### Density of states near the Fermi level and degree of spin polarisation near the Fermi level of crystals of space group C2/m that contain platinum from calculation

Collected here are the density of states near the Fermi level and degree of spin polarisation near the Fermi level of 11 crystals of space group C2/m that contain platinum. None of the values is taken from experiment, since each was obtained in a PBE calculation with Quantum ESPRESSO.

```
crystal	DOS within 0.2 eV of the Fermi level (states/eV per atom)	degree of spin polarisation (%)
Fe3CoPt4	0.6	41
Fe4Ni3Pt	0.6	49
MnFeNi4Pt2	0.7	42
Fe2Pt	0.8	59
Fe4Co2NiPt	0.9	63
Fe2Ni3Pt3	1.0	58
Co2NiPdPt2	1.1	60
Fe3Ni5Pt2	1.1	68
Ni3Pt2	1.5	72
Ni2Pt	1.6	74
Ni3Pt	1.6	71
```

Averaged over the 7 crystals that contain iron, the density of states near the Fermi level comes to 0.8 states/eV per atom, compared with 1.5 states/eV per atom for the others. Crystals with a higher degree of spin polarisation near the Fermi level tend to have a higher density of states near the Fermi level as well, although the trend is not strict. Not all crystals follow the trend, as Fe4Ni3Pt and MnFeNi4Pt2 show. The degree of spin polarisation near the Fermi level is higher for Fe4Ni3Pt (49 % versus 42 %), but the density of states near the Fermi level of Fe4Ni3Pt, 0.6 states/eV per atom, is lower than that of MnFeNi4Pt2, 0.7 states/eV per atom.